# Maximum shift of a host atom and outward shift of the neighbours of phosphorus vacancies in crystals that contain phosphorus

The maximum shift of a host atom and outward shift of the neighbours of 18 phosphorus vacancies in crystals that contain phosphorus were calculated with PBE, using VASP, and are collected in the table.

| crystal | crystal structure | defect | max. shift of a host atom (Å) | mean outward shift of neighbours (Å) |
|---|---|---|---|---|
| CdP2 | Pna2_1 | P vacancy (site 1 of 2), cell of 23 atoms | 0.346 | -0.23 |
| Ga3In3Sb4P2 | C222 | P vacancy (site 2 of 2), cell of 23 atoms | 0.760 | 0.15 |
| Al2InP3 | P3m1 | P vacancy (next to 3 Al and 1 In), cell of 23 atoms | 0.770 | -0.12 |
| Al5GaP6 | Cm | P vacancy (site 5 of 6), cell of 35 atoms | 0.223 | -0.17 |
| GaP | wurtzite | P vacancy, cell of 35 atoms | 0.202 | -0.15 |
| Ga2AsP | R3m | P vacancy, cell of 27 atoms | 0.663 | -0.17 |
| Al2Ga3InP3N3 | P31m | P vacancy (next to 1 Al and 3 Ga), cell of 35 atoms | 0.401 | -0.09 |
| AlGa4InP6 | P3m1 | P vacancy (site 1 of 6), cell of 35 atoms | 0.365 | -0.27 |
| LiHgP | R3m | P vacancy, +3% biaxial strain in the (111) plane, cell of 23 atoms | 0.523 | 0.03 |
| TaNb6P7 | P-6m2 | P vacancy (site 1 of 4), cell of 41 atoms | 0.047 | -0.01 |
| Al4AsP3 | R3m | P vacancy (site 2 of 3), cell of 31 atoms | 0.355 | -0.12 |
| MgCdPCl | I2_12_12_1 | P vacancy, cell of 31 atoms | 0.778 | -0.13 |
| GaInP2 | R3m | P vacancy (next to 1 Ga and 3 In), +1.5% biaxial strain in the (0001) plane, cell of 27 atoms | 0.404 | -0.18 |
| LaZnPO | P4/nmm | P vacancy, −2.4% biaxial strain in the (001) plane, cell of 31 atoms | 0.158 | -0.16 |
| Ga2InSb2P | P3m1 | P vacancy, cell of 23 atoms | 0.980 | -0.14 |
| GaInAsP | Cm | P vacancy (site 1 of 3), cell of 23 atoms | 0.420 | -0.15 |
| Al5Sb2P3 | R3m | P vacancy (site 1 of 3), cell of 39 atoms | 1.207 | -0.37 |
| AlGa2P3 | P3m1 | P vacancy (next to 3 Al and 1 Ga), cell of 23 atoms | 0.444 | -0.14 |

Sorting the crystals by maximum shift of a host atom does not produce any clear ordering in outward shift of the neighbours.